# Results for crystals of three elements: transverse speed of sound, bulk modulus, elastic constant C44 and shear modulus

The table lists the transverse speed of sound, bulk modulus, elastic constant C44 and shear modulus of 9 crystals of three elements. All values were calculated with PET-OMat-S in UPET.

```
crystal           transverse speed of sound (km/s)  bulk modulus (GPa)  C44 (GPa)  shear modulus (GPa)
In2Au2Bi (P3m1)                                0.7               47.09        4.4                    5
InFePd6 (P4/mmm)                               2.2              146.05       73.7                   51
AlNiCu2 (R-3m)                                 2.7              137.55       53.0                   53
Al2RhIr (P3m1)                                 2.3              157.49       21.4                   53
NiIrSi (P-62m)                                 2.5              238.42      109.6                   75
Ga4FeIr3 (Im-3m)                               2.5              207.08       84.3                   83
TaW2Mo (F-43m)                                 2.5              259.60       96.6                  105
Nb5VN6 (P-6m2)                                 4.5              316.78      135.7                  158
W2MoSi6 (I4/mmm)                               4.3              211.41      168.2                  161
```

The table shows a tendency. A higher bulk modulus usually comes with a higher shear modulus. Compare TaW2Mo with W2MoSi6. TaW2Mo has the higher bulk modulus of the two, 259.60 GPa against 211.41 GPa. Its shear modulus is still lower, 105 GPa against 161 GPa. This pair is an exception. Nb5VN6 has the highest bulk modulus of the table, 316.78 GPa. In2Au2Bi has the lowest, 47.09 GPa.